Here is what I got for 10 films with (11-20) faces. The table lists their electron affinity and minimum direct gap, all calculated with optB88-vdW in SIESTA 5.4.2. Before these calculations, the geometries had already been relaxed with PBE.

| crystal | crystal structure | film | electron affinity (eV) | minimum direct gap (eV) |
|---|---|---|---|---|
| SrZn2As2(11-20) | P-3m1 | 4.3 Å | 2.7 | 1.56 |
| Al5Sb2P3(11-20) | R3m | 4.1 Å | 3.6 | 1.97 |
| Si5Ge(11-20) | P3m1 | 7.8 Å, H-capped | 3.6 | 1.33 |
| AlCuO2(11-20) | P6_3/mmc | 4.3 Å | 3.6 | 1.45 |
| LiScS2(11-20) | R-3m | 5.5 Å | 3.9 | 0.96 |
| LiGaSe2(11-20) | R3m | 6.1 Å | 4.4 | 1.45 |
| Sb(11-20) | R-3m | 6.6 Å | 4.4 | 0.44 |
| ZnSiN2(11-20) | R3m | 7.6 Å | 4.4 | 1.28 |
| Ga2SbAs(11-20) | R3m | 6.4 Å | 4.6 | 0.54 |
| AlGa2SbAs2(11-20) | P3m1 | 6.3 Å | 4.7 | 0.51 |

I see a tendency for a larger electron affinity to come with a smaller minimum direct gap, with a few entries that don't follow it. I'd point to LiGaSe2(11-20) and LiScS2(11-20) as one exception. The electron affinity is 4.4 eV for LiGaSe2(11-20) and 3.9 eV for LiScS2(11-20), while the minimum direct gap is 1.45 eV for LiGaSe2(11-20) and 0.96 eV for LiScS2(11-20), so the minimum direct gap of LiGaSe2(11-20) is larger despite its larger electron affinity. The mean minimum direct gap is 0.86 eV among the 4 crystals that contain antimony, against 1.34 eV among those that don't.